Below are 11 point defects in crystals that contain phosphorus. Their maximum gap near the Fermi level, maximum shift of a host atom and outward shift of the neighbours were calculated with r2SCAN. The program was the unnamed code.

| crystal | crystal structure | defect | max. gap near the Fermi level (eV) | max. shift of a host atom (Å) | mean outward shift of neighbours (Å) |
|---|---|---|---|---|---|
| Na3InP2O8 | C2/m | O vacancy (site 1 of 3), cell of 41 atoms | 3.63 | 0.240 | −0.188 |
| Ga2In4As3P3 | Cm | P vacancy (site 3 of 3), cell of 35 atoms | 0.43 | 0.802 | −0.109 |
| Li3PS4 | I-42m | S vacancy, cell of 31 atoms | 2.59 | 0.677 | −0.279 |
| Ga2AsP | P-4m2 | As-on-Ga antisite, cell of 32 atoms | 0.43 | 0.208 | 0.140 |
| Ga2In6As7P | Pm | As-on-In antisite (site 4 of 6), cell of 32 atoms | 0.21 | 0.147 | −0.015 |
| Cu2WP2Cl2 | – | P vacancy, sheet, cell of 27 atoms | 0.38 | 0.789 | −0.081 |
| TaNbP2O10 | P4mm | Ta-on-P antisite, cell of 28 atoms | 3.71 | 0.340 | 0.285 |
| Ga5As4P | Cm | P-on-As antisite (site 2 of 4), cell of 30 atoms | 1.23 | 0.066 | −0.063 |
| AlGaSbP | Cm | Al-on-Ga antisite, −1.5% biaxial strain in the (10-10) plane, cell of 36 atoms | 0.55 | 0.028 | 0.008 |
| Al2Ga4As3P3 | P1 | P-on-Ga antisite (site 2 of 4), cell of 36 atoms | 0.44 | 0.102 | 0.059 |
| Ga3AsP2 | Cm | Ga-on-As antisite (site 1 of 2), cell of 36 atoms | 1.06 | 0.106 | 0.001 |

No crystal in the table has a maximum gap near the Fermi level above that of the Ta-on-P antisite in TaNbP2O10, which is 3.71 eV. No crystal has one below that of the As-on-In antisite in Ga2In6As7P, which is 0.21 eV. Sort the crystals by maximum shift of a host atom. The maximum gap near the Fermi level then follows no clear trend. Split the table into two groups. The 7 crystals that contain gallium have a mean maximum gap near the Fermi level of 0.62 eV. The rest have a mean of 2.58 eV.